**Calculated values of electron affinity, ionisation energy and band gap for films with (010) faces**

The table below gives the electron affinity, ionisation energy and band gap for 8 films with (010) faces. All values were obtained from optB86b-vdW calculations carried out in VASP 6.6.1. Prior to these calculations, the crystal structures were relaxed with r2SCAN.

```
crystal         crystal structure    film  electron affinity (eV)  ionisation energy (eV)  band gap (eV)
Sn2Pb3S5(010)                C2/m  11.7 Å                    3.30                     4.5          1.198
Si2GeSnC2(010)                 Cm   6.9 Å                    4.65                     4.9          0.231
HgP4(010)                  P2_1/c  15.6 Å                    4.59                     5.1          0.509
In3SbAsP(010)                  Cm   4.4 Å                    3.75                     5.2          1.427
Na3PN2O6(010)                Imm2  15.7 Å                    3.09                     5.5          2.364
Cd3SeS2(010)                 Imm2  12.6 Å                    4.71                     5.9          1.197
Ge2SiN4(010)               P2_1/m   7.6 Å                    5.03                     6.0          0.991
KClO3(010)                 P2_1/m  11.2 Å                    1.75                     6.9          5.135
```

The largest band gap in the table belongs to KClO3(010) (5.135 eV) and the smallest band gap to Si2GeSnC2(010) (0.231 eV). In general, the band gap decreases as the electron affinity increases, so that a larger electron affinity mostly goes with a smaller band gap. This trend is not without exceptions. Cd3SeS2(010) has a larger electron affinity than HgP4(010) (4.71 eV against 4.59 eV), yet its band gap is larger (1.197 eV against 0.509 eV).